**Distance to the site's neighbours and change in volume per atom for a set of point defects in crystals that contain carbon**

The table lists the distance to the site's neighbours and change in volume per atom of 19 point defects in crystals that contain carbon, calculated with MACE-MPA-0 in MACE 0.3.16.

| crystal | crystal structure | defect | mean distance to neighbours (Å) | change in volume (%) |
|---|---|---|---|---|
| TiTaCN | R3m | 25% P | 2.3429 | 6.148 |
| NbMoCN | P3m1 | 25% Sb | 2.3148 | 5.636 |
| Si3PbC4 | P3m1 | Bi-doped, cell of 32 atoms | 2.2297 | 3.807 |
| Ta4CN | P-3m1 | S-doped, cell of 24 atoms | 2.3399 | 2.679 |
| C | diamond | Co-doped, cell of 54 atoms | 1.7571 | 2.534 |
| TiTaAlC | P-3m1 | Hf-doped, cell of 32 atoms | 2.2104 | 1.409 |
| Cr23C6 | Fm-3m | W-doped, cell of 29 atoms | 2.5808 | 1.167 |
| Al4C3 | R-3m | B-doped, −1.5% biaxial strain in the (0001) plane, cell of 28 atoms | 2.0155 | 0.998 |
| Ga2CS | P3m1 | 5.56% Cd, +2% biaxial strain in the (0001) plane | 2.3240 | 0.876 |
| Nb2AlC | P6_3/mmc | 12.5% B | 2.2304 | 0.589 |
| GaMo2C | P6_3/mmc | Nb-doped, cell of 32 atoms | 2.1400 | 0.477 |
| Hf2Ti3CN4 | R-3m | 16.7% Zr | 2.2748 | 0.387 |
| CrMoC2 | P6_3/mmc | Cu-doped, cell of 32 atoms | 2.1487 | 0.241 |
| TiCrCN | R3m | 14.3% W, +2% biaxial strain in the (0001) plane | 2.1274 | 0.143 |
| SrHfCO | R3m | N-doped, cell of 28 atoms | 2.4640 | 0.098 |
| Zr4CN3 | Cmmm | O-doped, cell of 32 atoms | 2.3780 | 0.050 |
| Ta2GaC | P6_3/mmc | W-doped, cell of 32 atoms | 2.1632 | −0.633 |
| TaMoC2 | Imm2 | 12.5% W | 2.2043 | −0.920 |
| Si5SnC6 | Cm | Al-doped, cell of 48 atoms | 2.0158 | −1.241 |

The distance to the site's neighbours ranges from 1.7571 Å for Co-doped C to 2.5808 Å for W-doped Cr23C6. Here the distance to the site's neighbours does not follow the change in volume per atom in any clear pattern.